Computed values for sheets that contain fluorine: band gap, energy above the bulk, layer spacing and mean nearest-neighbour distance

Below, the band gap, energy above the bulk, layer spacing and mean nearest-neighbour distance of 6 sheets that contain fluorine are shown. These values were obtained from LDA calculations in CP2K.

<table>
<tr><th>crystal</th><th>form</th><th>band gap (eV)</th><th>energy above the bulk (J/m²)</th><th>layer spacing (Å)</th><th>mean nearest-neighbour distance (Å)</th></tr>
<tr><td>CaSnI2F2</td><td>2 layers</td><td>1.6</td><td>0.200</td><td>8.905</td><td>2.661</td></tr>
<tr><td>ZrPbS2F2</td><td>3 layers</td><td>0.0</td><td>1.072</td><td>7.444</td><td>2.400</td></tr>
<tr><td>MoAsF</td><td>2 layers</td><td>0.6</td><td>0.272</td><td>5.917</td><td>2.280</td></tr>
<tr><td>BiSbN2F2</td><td>2 layers</td><td>1.6</td><td>0.421</td><td>5.734</td><td>2.089</td></tr>
<tr><td>SnF4</td><td>3 layers</td><td>3.5</td><td>0.522</td><td>3.728</td><td>1.929</td></tr>
<tr><td>AgF2</td><td>2 layers</td><td>0.0</td><td>0.676</td><td>2.819</td><td>2.048</td></tr>
</table>

At the top of the range in layer spacing stands CaSnI2F2, with 8.905 Å. At the bottom stands AgF2, with 2.819 Å. On the whole, the mean nearest-neighbour distance is larger in crystals whose layer spacing is larger. The trend is not without exceptions. SnF4 is an exception. Its layer spacing is larger than that of AgF2 (3.728 Å against 2.819 Å). Yet its mean nearest-neighbour distance, 1.929 Å, is smaller than that of AgF2, 2.048 Å.